# Calculated formation energy, band gap and mean nearest-neighbour distance for crystals of space group R3

This table collects calculated formation energy, band gap and mean nearest-neighbour distance for 17 crystals of space group R3. The method throughout is RPBE, and the program is SIESTA. Measured band gaps are usually larger than those calculated with RPBE.

```
crystal    formation energy (eV/atom)  band gap (eV)  mean nearest-neighbour distance (Å)
Si7Sn                           0.229            0.0                                2.403
CoNi3Sn4                        0.082            0.0                                2.677
Ni3RuSn4                        0.004            0.0                                2.687
HfNi2SnO6                      -1.582            1.2                                2.078
AlGaIn2O6                      -1.840            1.6                                2.017
TaNbCu2O6                      -1.868            0.7                                1.983
TaNbAg2O6                      -1.872            2.2                                2.059
HfTiNi2O6                      -2.105            1.2                                1.987
Al2GaInO6                      -2.114            2.7                                1.955
Al3InO6                        -2.407            3.3                                1.925
Na2TaNbO6                      -2.517            2.5                                2.045
Li2TaNbO6                      -2.568            3.4                                1.953
ScAl2InO6                      -2.579            3.1                                1.955
Sc3InO6                        -2.896            3.7                                2.099
Sc3AlO6                        -3.227            4.3                                2.003
LaSc3O6                        -3.374            4.2                                2.123
YScO3                          -3.398            4.3                                2.154
```

Broadly, the band gap moves against the formation energy: a higher formation energy mostly goes with a smaller band gap. One exception is HfNi2SnO6. Its formation energy is higher than that of TaNbCu2O6 (-1.582 eV/atom against -1.868 eV/atom), yet its band gap is larger (1.2 eV against 0.7 eV). Averaged over the 14 crystals that contain oxygen, the formation energy is -2.453 eV/atom, compared with 0.105 eV/atom for the rest.